Crystals of space group R-3m that contain gold: calculated elastic constant C13, density and elastic constant C33

For 8 crystals of space group R-3m that contain gold, the elastic constant C13, density and elastic constant C33 were calculated with EAM. The program used was LAMMPS 22 Jul 2025. The table below shows the results. The column with the mean atomic mass was not calculated. It is obtained from the formula of each crystal.

\begin{tabular}{lrrrr}
\hline
crystal & C13 (GPa) & density (g/cm³) & mean atomic mass (u) & C33 (GPa) \\
\hline
Ag4Au & 75.52 & 12.3 & 125.69 & 167.7 \\
Ag3Au2 & 84.96 & 14.2 & 143.51 & 177.2 \\
Ni3Au & 92.11 & 12.2 & 93.26 & 221.0 \\
Ni3Au2 & 99.53 & 13.8 & 114.00 & 199.5 \\
AgAu4 & 118.62 & 17.6 & 179.15 & 206.5 \\
FeCo2Au4 & 122.47 & 15.6 & 137.37 & 242.7 \\
Co2Au3 & 133.18 & 16.0 & 141.76 & 254.2 \\
AuPd4 & 144.12 & 13.6 & 124.53 & 271.7 \\
\hline
\end{tabular}

The elastic constant C13 and the elastic constant C33 tend to rise together: a higher elastic constant C13 usually goes with a higher elastic constant C33. The tendency does not hold for Ni3Au2 and Ni3Au. For Ni3Au2, the elastic constant C13 is 99.53 GPa and the elastic constant C33 is 199.5 GPa. For Ni3Au, they are 92.11 GPa and 221.0 GPa. So Ni3Au2 has the higher elastic constant C13 but the lower elastic constant C33. The highest elastic constant C13 in the table belongs to AuPd4 (144.12 GPa), and the lowest to Ag4Au (75.52 GPa).